The volume per atom, minimum direct gap and effective electron mass given here for 9 crystals of three elements came from PBEsol calculations run in GPAW. The mean atomic mass in the table was not a result of the calculations but followed from the formula.

```
crystal   structure  volume per atom (Å³)  mean atomic mass (u)  minimum direct gap (eV)  electron mass (mₑ)
Zn4Te3Se      I-42m                  26.4                    90                     1.16                0.09
In2CdSe4        I-4                  28.0                    94                     0.85                0.10
Na2PdC2       P-3m1                  17.8                    35                     0.80                0.21
Mg3SbP         P3m1                  22.4                    45                     0.74                0.25
Nb2Cd2O7      Fd-3m                  12.6                    48                     2.36                0.32
LiGaS2         P2_1                  20.3                    35                     2.38                0.36
TiSiC2        P-4m2                  11.7                    25                     0.36                0.50
K3GaF6        Fm-3m                  16.7                    30                     5.86                0.56
KNbO3           R3m                  12.8                    36                     3.22                0.76
```

The volume per atom was largest for In2CdSe4 and smallest for TiSiC2, with values of 28.0 Å³ and 11.7 Å³. A larger effective electron mass tended to go with a smaller volume per atom in this table. Not every pair followed it. K3GaF6 had a larger effective electron mass than Nb2Cd2O7 (0.56 mₑ against 0.32 mₑ), but a volume per atom of 16.7 Å³, which was larger than the 12.6 Å³ of Nb2Cd2O7.